Using VASP 6.6.1 and evGW0@PBEsol, the band gaps were calculated for 12 crystals of two elements. The results are tabulated below. The crystal structures used here had previously been relaxed with HSE06+D3. The mean atomic mass requires no calculation beyond the chemical formula of each crystal.

```
crystal,structure,mean atomic mass (u),band gap (eV)
CO2,Pa-3,14.7,11.2
CO2,rutile,14.7,11.0
N2O,Pnma,14.7,11.3
MgCl2,R-3m,31.7,8.4
Se2C,P4_2/mnm,56.7,4.9
SbS2,C2/m,62.0,1.3
InS,R-3m,73.4,1.7
HfS2,CdI2 type,80.9,2.3
InBr3,C2/m,88.6,4.6
InSe,R-3m,96.9,1.1
InSe,P6_3/mmc,96.9,1.3
HgF,I4/mmm,109.8,3.4
```

There is a general tendency for the band gap to decrease as the mean atomic mass increases, with some departures from it. One departure concerns HgF and SbS2. The mean atomic mass is 109.8 u for HgF and 62.0 u for SbS2, while the band gap is 3.4 eV and 1.3 eV respectively, so the band gap of HgF is larger despite the higher mean atomic mass. Splitting the table by whether the crystals contain oxygen gives mean band gaps of 11.2 eV for those 3 and 3.2 eV for the rest.